# Table of density of states near the Fermi level and maximum atomic spin moment for point defects in crystals that contain iron

For 8 point defects in crystals that contain iron, I calculated the density of states near the Fermi level and maximum atomic spin moment with BLYP in SIESTA 5.4.2. The results are in the table below. For the structures themselves, I relied on an earlier relaxation with PBEsol.

```
crystal     crystal structure                                                             defect  DOS within 0.4 eV of the Fermi level (states/eV per atom)  max. spin moment of an atom (μB)
Ba2TaFeO6              P4/mmm                                                            16.7% N                                                        0.2                               2.7
ZnFe2HgSb4              P-3m1                  Zn-on-Sb antisite (site 3 of 4), cell of 48 atoms                                                        0.8                               1.5
FeCoNiPt                 Pmmm                                                             25% Al                                                        0.8                               2.8
Fe3Ni5Pt4                Cmmm  Fe-on-Ni antisite (next to 4 Fe, 6 Ni and 2 Pt), cell of 24 atoms                                                        0.8                               3.1
Fe5Ni4Pt               P4/mmm                                                             20% Mn                                                        0.9                               3.1
ZrFe2             cubic Laves                                         Pt-doped, cell of 24 atoms                                                        1.0                               1.7
FePt                   P4/mmm                                   H interstitial, cell of 33 atoms                                                        1.0                               2.9
FeCo                     P3m1                                                           16.7% Ni                                                        1.3                               2.3
```

In this table, the maximum atomic spin moment and the density of states near the Fermi level do not appear to be related in any clear way.